**Crystals of three elements and their band gaps**

For 7 crystals of three elements we calculated the band gaps with HSE06 in VASP 6.6.1, and the table collects those values. One thing to keep in mind: the structures were relaxed beforehand with a different method, PBE. Unlike the other values, the mean atomic mass doesn't come from a calculation. The formula fixes it.

```json
[
  {"crystal": "YAl3N4 (P3m1)", "band gap (eV)": 3.40, "mean atomic mass (u)": 28.23},
  {"crystal": "Sc3GaN4 (Cmmm)", "band gap (eV)": 1.61, "mean atomic mass (u)": 32.58},
  {"crystal": "TaNbO5 (Pmn2_1)", "band gap (eV)": 3.53, "mean atomic mass (u)": 50.55},
  {"crystal": "Si5Ge6Sn (Pm)", "band gap (eV)": 0.91, "mean atomic mass (u)": 57.91},
  {"crystal": "TaNbN2 (Amm2)", "band gap (eV)": 0.00, "mean atomic mass (u)": 75.47},
  {"crystal": "Sb2Te2Se (Pm)", "band gap (eV)": 0.55, "mean atomic mass (u)": 115.54},
  {"crystal": "Pb2SeS (P4/mmm)", "band gap (eV)": 0.81, "mean atomic mass (u)": 131.36}
]
```

Now compare band gap with mean atomic mass: crystals with a larger band gap mostly have a lower mean atomic mass. Against the trend, Pb2SeS has a larger band gap than TaNbN2, 0.81 eV against 0.00 eV, and a mean atomic mass that is higher, 131.36 u against 75.47 u. Among these crystals, TaNbO5 has the largest band gap, 3.53 eV, while TaNbN2 has the smallest, 0.00 eV.